Films with (110) faces: calculated electron affinity, band gap and ionisation energy

Listed below are 18 films with (110) faces with their electron affinity, band gap and ionisation energy, all calculated with WC in GPAW. All crystal structures had been relaxed with PBE before these calculations.

```
crystal        crystal structure                    film  electron affinity (eV)  band gap (eV)  ionisation energy (eV)
BP(110)              zinc blende                  11.3 Å                   5.154           0.24                   5.391
InSb(110)            zinc blende                  11.7 Å                   4.088           0.47                   4.561
InAs(110)            zinc blende                   6.6 Å                   4.449           0.49                   4.939
ZnSe2(110)                  Pa-3                   6.7 Å                   4.350           0.67                   5.022
SnS2(110)                  Fd-3m                   7.9 Å                   5.113           0.91                   6.022
Ga3B2N5(110)                   –   8 Å, B at the surface                   5.065           1.01                   6.079
Pb2SeS(110)               P4/mmm                  12.2 Å                   3.512           1.04                   4.551
GaAs(110)            zinc blende                   8.2 Å                   3.846           1.08                   4.927
GaP(110)             zinc blende                  11.7 Å                   4.136           1.18                   5.317
CdSe(110)            zinc blende                   8.8 Å                   4.440           1.34                   5.776
GaN(110)             zinc blende                   8.0 Å                   4.358           1.44                   5.802
Al2Ga3N5(110)                  –  8 Å, Al at the surface                   3.925           1.45                   5.378
ZnTe(110)            zinc blende                  13.1 Å                   3.696           1.51                   5.211
SiO2(110)                 C222_1                  13.1 Å                   4.533           1.66                   6.188
PbS(110)               rock salt                   4.2 Å                   2.986           1.74                   4.730
ZrHfO4(110)               I4_1/a                   7.2 Å                   2.421           3.57                   5.993
CaSO4(110)                 F-43m                   9.1 Å                   2.440           4.20                   6.637
K2BrCl(110)               P4/mmm                  13.1 Å                   1.515           4.60                   6.116
```

In general, a larger band gap goes with a smaller electron affinity in this table. SiO2(110) and Pb2SeS(110) run against this tendency: SiO2(110) has the larger band gap of the two (1.66 eV against 1.04 eV), yet its electron affinity is larger (4.533 eV against 3.512 eV).